The table below lists the surface energy and mean nearest-neighbour distance of 7 films with (11-20) faces, as calculated with MACE-MPA-0 in MACE.

```
crystal            crystal structure   film  surface energy (J/m²)  mean nearest-neighbour distance (Å)
AlCoCu(11-20)                   P3m1  6.7 Å                   1.50                                2.392
Si3GeSn2C4(11-20)                R3m  6.8 Å                   1.00                                1.993
GaAl3As4(11-20)                  R3m  4.0 Å                   0.61                                2.435
Be3CdTe2S2(11-20)                R3m  9.8 Å                   0.20                                2.266
MoP(11-20)                   WC type  9.7 Å                   2.25                                2.401
CdSnP2(11-20)                    R3m  8.3 Å                   0.40                                2.538
ZnMoN2(11-20)               P6_3/mmc  7.2 Å                   1.29                                1.953
```

The highest surface energy in this set belongs to MoP(11-20) (2.25 J/m²), and the lowest surface energy belongs to Be3CdTe2S2(11-20) (0.20 J/m²). Sorting the table by surface energy does not bring the mean nearest-neighbour distance into any recognisable order.